r2SCAN+rVV10 calculations in VASP 6.6.1 give the distance to the site's neighbours and density of states near the Fermi level of the 8 point defects in crystals that contain niobium listed here.

| crystal | crystal structure | defect | mean distance to neighbours (Å) | DOS within 0.4 eV of the Fermi level (states/eV per atom) |
|---|---|---|---|---|
| NbCr2 | cubic Laves | Ti-doped, cell of 24 atoms | 2.8667 | 0.843 |
| NbW3Se8 | P-6m2 | I-doped, cell of 36 atoms | 2.8083 | 0.275 |
| NbWSe4 | P-3m1 | Ta-doped, cell of 36 atoms | 2.5854 | 0.478 |
| TaNb3As2P2 | Cm | 25% S | 2.5553 | 0.265 |
| TaNbN2 | Pmm2 | Se-doped, cell of 24 atoms | 2.4032 | 0.107 |
| Nb2PC | P6_3/mmc | Ta-doped, cell of 32 atoms | 2.2050 | 0.325 |
| Ta4NbC5 | R-3m | 25% W | 2.1995 | 0.339 |
| TiTaNb2C2 | P3m1 | 16.7% W | 2.1125 | 0.451 |

- The distance to the site's neighbours is largest for Ti-doped NbCr2 and smallest for TiTaNb2C2 with 16.7% W, at 2.8667 Å and 2.1125 Å.
- No clear link between density of states near the Fermi level and distance to the site's neighbours appears in these data.
- Averaged over the 3 crystals that contain carbon, the distance to the site's neighbours is 2.1723 Å, against 2.6438 Å for the others.